The gap between filled and empty levels and maximum atomic spin moment in this table rest on calculations with PBE in the unnamed code and cover 9 point defects in crystals that contain tungsten.

| crystal | crystal structure | defect | gap between filled and empty levels (eV) | max. spin moment of an atom (μB) |
|---|---|---|---|---|
| WMoSe2S2 | – | Bi-doped, sheet, cell of 36 atoms | 0.09 | 0.1 |
| CsInWMoO8 | P3m1 | Cs interstitial, cell of 37 atoms | 0.20 | 0.1 |
| MgZnW2O8 | P2 | V-doped, cell of 48 atoms | 0.00 | 0.2 |
| WSeS | – | P-doped, sheet, cell of 36 atoms | 0.13 | 0.2 |
| SrWO4 | I4_1/a | P-doped, cell of 24 atoms | 0.42 | 0.3 |
| WMoO6 | P4mm | N-doped, cell of 32 atoms | 0.00 | 0.4 |
| W3MoO12 | P4 | 4.17% N | 0.00 | 0.4 |
| Li2CuWMoO8 | P1 | Li vacancy (site 2 of 2), cell of 25 atoms | 0.02 | 0.6 |
| WO3 | Cmcm | H interstitial, cell of 33 atoms | 1.03 | 0.8 |

The table reveals no clear link between the maximum atomic spin moment and the gap between filled and empty levels. The mean gap between filled and empty levels is 0.06 eV for the 5 crystals that contain molybdenum and 0.40 eV for all other entries.